### Gallium-doped crystals: change in volume per atom and substitution energy

The table below covers 9 gallium-doped crystals and gives the change in volume per atom and substitution energy of each. PBEsol calculations in GPAW supply every value.

```
crystal,crystal structure,defect,change in volume (%),substitution energy (eV)
Ge7Sn,Cm,"Ga-doped, cell of 32 atoms",-1.72,-0.15
CoGe,P2_13,"Ga-doped, cell of 32 atoms",0.04,-0.13
Si,R-3,"Ga-doped, cell of 32 atoms",0.11,0.47
Cs2ReCl6,Fm-3m,"Ga-doped, cell of 36 atoms",-0.25,-1.37
SiGe7,Amm2,"Ga-doped, cell of 32 atoms",-0.10,0.12
Si2GeC,P3m1,"Ga-doped, cell of 36 atoms",-0.63,-0.04
Si2Ge3Sn,Cm,"Ga-doped, cell of 24 atoms",-2.12,-0.20
Si5GeSn2,Cmm2,"Ga-doped, cell of 32 atoms",0.41,0.09
Si2Ge9Sn,P3m1,"Ga-doped, cell of 48 atoms",-1.10,-0.34
```

As a rule, though not without exceptions, the change in volume per atom is larger where the substitution energy is higher. Ga-doped Ge7Sn and Ga-doped Cs2ReCl6 run against this tendency: Ga-doped Ge7Sn has the higher substitution energy (−0.15 eV against −1.37 eV), yet its change in volume per atom is smaller (−1.72 % against −0.25 %). Averaged over the 6 crystals that contain silicon, the substitution energy comes to 0.02 eV. The other crystals give a mean of −0.55 eV. At 0.47 eV, the substitution energy of Ga-doped Si is the highest in the table. Ga-doped Cs2ReCl6 sits at the other end with −1.37 eV.